Calculated density and lattice parameter a of crystals of space group Imm2 that contain germanium

The table lists the density and lattice parameter a of 12 crystals of space group Imm2 that contain germanium, calculated with Tersoff in LAMMPS 22 Jul 2025. Unlike the other columns, the mean atomic mass was not calculated but taken from the formula.

<table>
<tr><th>crystal</th><th>density (g/cm³)</th><th>mean atomic mass (u)</th><th>a (Å)</th></tr>
<tr><td>Si9Ge5</td><td>3.49</td><td>44.0</td><td>3.9044</td></tr>
<tr><td>Si2Ge</td><td>3.42</td><td>42.9</td><td>3.8942</td></tr>
<tr><td>SiGe9</td><td>5.07</td><td>68.2</td><td>3.9839</td></tr>
<tr><td>SiGe2</td><td>4.42</td><td>57.8</td><td>3.9463</td></tr>
<tr><td>Si3Ge2</td><td>3.63</td><td>45.9</td><td>3.9082</td></tr>
<tr><td>Si9Ge</td><td>2.66</td><td>32.5</td><td>3.8575</td></tr>
<tr><td>SiGe3</td><td>4.65</td><td>61.5</td><td>3.9596</td></tr>
<tr><td>Si11Ge3</td><td>3.04</td><td>37.6</td><td>3.8775</td></tr>
<tr><td>Si3Ge</td><td>3.16</td><td>39.2</td><td>3.8819</td></tr>
<tr><td>Si5Ge</td><td>2.89</td><td>35.5</td><td>3.8684</td></tr>
<tr><td>Si7Ge3</td><td>3.31</td><td>41.4</td><td>3.8937</td></tr>
<tr><td>SiGe5</td><td>4.89</td><td>65.2</td><td>3.9733</td></tr>
</table>

SiGe9 shows the largest lattice parameter a, 3.9839 Å. At the other end, Si9Ge has the smallest lattice parameter a, 3.8575 Å. Every crystal holds the same rank in density as in lattice parameter a.